This section reports formation energy, shear modulus, band gap and longitudinal speed of sound of 7 crystals that contain sodium, computed with PBE in VASP 6.6.1. These calculations do not establish whether all of these crystals can be made. Some exist only on paper.

```
crystal        structure  formation energy (eV/atom)  shear modulus (GPa)  band gap (eV)  longitudinal speed of sound (km/s)
NaH            rock salt                     −0.1935                19.68           3.76                                 5.9
K2NaAlP2            Ibam                     −0.5659                16.69           1.50                                 4.8
NaAsSeS              R3m                     −0.5164                26.15           0.93                                 4.5
K2NaAlAsP           Ima2                     −0.5696                15.29           1.24                                 4.2
NaLi2Ga3Se3S3       P31m                     −0.7666                19.17           0.89                                 4.2
Na6SbPS8             P-4                     −0.8210                10.61           1.79                                 3.8
NaBr           NiAs type                     −1.5904                 8.75           3.51                                 3.2
```

The highest shear modulus in the table belongs to NaAsSeS (26.15 GPa), the lowest to NaBr (8.75 GPa). Crystals with a higher formation energy tend to have a higher shear modulus as well, though not in every case. NaH and NaAsSeS do not follow this tendency. NaH has the higher formation energy (−0.1935 eV/atom against −0.5164 eV/atom), but its shear modulus (19.68 GPa) is lower than that of NaAsSeS (26.15 GPa).